### Worked example with crystals that contain tin: band gap and effective electron mass

In this example, VASP and rVV10 were used to calculate the band gap and effective electron mass for 6 crystals that contain tin, and the results are collected in the table below. Before these calculations, the crystal structures had been relaxed with r2SCAN. The mean atomic mass in the table is not a calculated result. It follows directly from the chemical formula.

```
crystal                band gap (eV)  mean atomic mass (u)  electron mass (mₑ)
Sr2HfSnO6 (Fm-3m)                4.0                 56.84                0.35
ZrSnO3 (P4mm)                    1.3                 51.59                0.35
Sr2ZrSnO6 (Fm-3m)                4.1                 48.12                0.37
Ti4PdPt3Si3Sn (R3m)              0.8                 90.51                0.59
Ti4PdPt3Si2Sn2 (Cmm2)            0.8                 98.06                0.66
Ti4PdPt3SiSn3 (R3m)              0.8                105.61                1.46
```

As a general pattern, the effective electron mass tends to be larger where the mean atomic mass is higher. Some crystals may not follow it. Looking closely, Sr2HfSnO6 and Sr2ZrSnO6 do not fit the pattern. The mean atomic mass is 56.84 u for Sr2HfSnO6 and 48.12 u for Sr2ZrSnO6, while the effective electron mass is 0.35 mₑ for Sr2HfSnO6 and 0.37 mₑ for Sr2ZrSnO6, so the effective electron mass of Sr2HfSnO6 is smaller. Splitting the table into two groups helps. Those that contain oxygen, 3 crystals in all, average 0.36 mₑ in effective electron mass, compared with 0.90 mₑ for the rest.